Using SevenNet with SevenNet-0, we computed volume per atom and Young's modulus for 9 crystals that contain arsenic. The values follow.

| crystal | structure | volume per atom (Å³) | Young's modulus (GPa) |
|---|---|---|---|
| BaFe2AsP | I4mm | 19.078 | 81.9 |
| GaB3Sb2As2 | P3m1 | 18.046 | 92.8 |
| Be4Si3GeAs4P4 | Cm | 18.154 | 63.6 |
| KMg2Zn2AsO3 | Amm2 | 18.079 | 62.6 |
| In3AsPN | Imm2 | 23.538 | 49.6 |
| Ta2AsP | Imm2 | 16.891 | 160.5 |
| KCo2SbAs | I4mm | 21.661 | 41.8 |
| Al2In2SbAs3 | R3m | 27.923 | 53.0 |
| Ga4AsP3 | Cm | 21.503 | 78.2 |

The largest volume per atom belongs to Al2In2SbAs3 (27.923 Å³), the smallest to Ta2AsP (16.891 Å³). Broadly, a crystal with a larger volume per atom has a lower Young's modulus. An exception: BaFe2AsP has the larger volume per atom (19.078 Å³ against 18.079 Å³ for KMg2Zn2AsO3) but a higher Young's modulus (81.9 GPa against 62.6 GPa).